### Table of band gap, lattice parameter a and formation energy for crystals of space group F-43m that contain lead

The table below lists band gap, lattice parameter a and formation energy for 6 crystals of space group F-43m that contain lead, all calculated with LAK in VASP.

```
crystal     band gap (eV)   a (Å)  formation energy (eV/atom)
BaSrHfPbO6            2.8  8.4573                     −2.8436
BaSrZrPbO6            2.7  8.5050                     −2.7954
PbBIF4                2.9  7.8697                     −2.4630
TaPbSbO6              3.6  7.9342                     −2.2102
BaNaRePbO6            2.2  8.3062                     −2.1212
Mg2CdPb               0.0  7.4623                      0.1304
```

In most cases, a crystal whose formation energy is higher has a smaller lattice parameter a. Compared with PbBIF4, BaNaRePbO6 has a higher formation energy, −2.1212 eV/atom against −2.4630 eV/atom. Even so, its lattice parameter a of 8.3062 Å is larger than that of PbBIF4, 7.8697 Å. Averaged over the 3 crystals that contain barium, the lattice parameter a is 8.4228 Å, against 7.7554 Å for the rest.